We calculated the maximum atomic spin moment, formation energy and volume per atom of 10 crystals that contain potassium with PBE+U. The calculations were run in VASP. The results are in the table. We did not calculate the mean atomic mass. It comes directly from the formula of each crystal. Not all of these crystals may be possible to make. Calculations like these cannot tell. Some exist only on paper.

```
crystal	structure	mean atomic mass (u)	max. spin moment of an atom (μB)	formation energy (eV/atom)	volume per atom (Å³)
K2Ni2Bi2O7	P-3m1	56	2.05	-1.364	19.3
K2ZnFe2O4	C2/c	35	3.65	-1.556	15.7
K3VO3	P2_13	31	0.00	-1.883	22.9
KCoMo2O8	C2/m	35	3.14	-1.943	17.2
KLi2Mn6O12	P-3	27	3.68	-1.996	10.5
KTlNiF6	Imma	46	1.83	-2.416	18.1
K3VB2O6	Pnnm	24	1.89	-2.465	13.3
K2CaCo2F8	R-3m	30	2.75	-2.900	17.2
K3MnF7	P4/mbm	28	2.96	-2.909	16.5
KNaCrF5	Cmcm	26	2.89	-3.001	15.3
```

In most cases, a higher formation energy goes with a higher mean atomic mass. There may be exceptions. An exception is K3VO3. Its formation energy is higher than that of KTlNiF6, at −1.883 eV/atom against −2.416 eV/atom. Its mean atomic mass is lower, though, at 31 u against 46 u. KLi2Mn6O12 and K2CaCo2F8 do not follow the trend either. The mean atomic mass of KLi2Mn6O12 (27 u) is lower than the mean atomic mass of K2CaCo2F8 (30 u). This is even though the formation energy of KLi2Mn6O12 (−1.996 eV/atom) is higher than that of K2CaCo2F8 (−2.900 eV/atom).